Calculations with AM05, run in SIESTA 5.4.2, provide the band gap and effective electron mass of the 7 crystals of space group P3m1 that contain oxygen below. The calculations use crystal structures relaxed beforehand with another method, PBE.

| crystal | band gap (eV) | electron mass (mₑ) |
|---|---|---|
| MgZnCd2O4 | 0.40 | 0.112 |
| MgZn4CdO6 | 0.47 | 0.157 |
| MgZn5O6 | 1.16 | 0.192 |
| Zn3GeO4 | 0.64 | 0.251 |
| KNa2Nb3O9 | 2.27 | 0.804 |
| K2NaNb3O9 | 2.28 | 0.830 |
| La2LuYO6 | 4.00 | 1.049 |

A larger band gap generally goes along with a larger effective electron mass in this table, although the trend is not strict. One exception involves MgZn5O6 and Zn3GeO4. The band gap of MgZn5O6 (1.16 eV) exceeds that of Zn3GeO4 (0.64 eV), while its effective electron mass (0.192 mₑ) is smaller than that of Zn3GeO4 (0.251 mₑ). The 4 crystals that contain zinc have a mean band gap of 0.67 eV, the others a mean of 2.85 eV.

Calculations of this kind do not show whether all of these crystals can be made. Some of them exist only on paper.